**Distance to the site's neighbours and change in volume per atom of point defects in crystals that contain carbon**

The table lists the distance to the site's neighbours and change in volume per atom of 12 point defects in crystals that contain carbon, as calculated with PBEsol in VASP.

```
crystal    crystal structure                      defect  mean distance to neighbours (Å)  change in volume (%)
CuSeCN                   R3m  Cl-doped, cell of 32 atoms                            1.602                   4.2
TaSi3C4                 P3m1   N-doped, cell of 32 atoms                            1.935                  −0.7
AlW3C2              P6_3/mmc                    5.56% Cr                            1.957                  −0.7
SiC                       Cm                    16.7% Sb                            2.121                   6.7
MoC                  WC type                    12.5% Fe                            2.135                  −2.7
ZrTiC2                  R-3m                       25% W                            2.181                  −0.3
Zr3Hf2CN4               R-3m                    11.1% Ta                            2.232                  −0.9
Zr2Ti2C3N                R3m                      25% Nb                            2.234                   1.1
ZrTa3C4                Pm-3m   B-doped, cell of 32 atoms                            2.264                   0.5
Zr2Al4C5                R-3m                      25% Cd                            2.324                   6.0
In2CS                    R3m                    14.3% As                            2.622                   4.3
LiCdC12               P6/mmm  In-doped, cell of 56 atoms                            3.514                  −4.5
```

The change in volume per atom cannot be told from the distance to the site's neighbours here, since no clear relation between the two is found. Among the listed crystals, the distance to the site's neighbours is largest for In-doped LiCdC12, at 3.514 Å, and smallest for Cl-doped CuSeCN, at 1.602 Å. The distance to the site's neighbours of SiC with 16.7% Sb, 2.121 Å, is close to that of MoC with 12.5% Fe, 2.135 Å. The change in volume per atom, however, is 6.7 % for SiC with 16.7% Sb and −2.7 % for MoC with 12.5% Fe.